**Density, band gap and lattice parameter a of crystals of space group Pmmn that contain sulfur**

This table contains 7 crystals of space group Pmmn that contain sulfur. Their density, band gap and lattice parameter a were not taken from experiment but calculated with PBEsol in Quantum ESPRESSO 7.5. Whether each of these crystals can actually be made is not established by such calculations, and some are known only on paper.

```
crystal,density (g/cm³),band gap (eV),a (Å)
Fe2PbS2O,6.3,0.00,3.5533
ZnPbS2,6.7,0.30,3.7091
CaZnS2,3.7,2.14,3.7262
MgPbS2,5.6,1.05,3.8411
CaFe2S2O,3.9,0.00,3.5425
SrFe2S2O,4.3,0.00,3.7587
BaFe2S2O,4.6,0.00,3.8631
```

No clear relation between the band gap and the lattice parameter a is seen in this table. At the upper end of the range of lattice parameter a lies BaFe2S2O with 3.8631 Å. At the lower end lies CaFe2S2O with 3.5425 Å.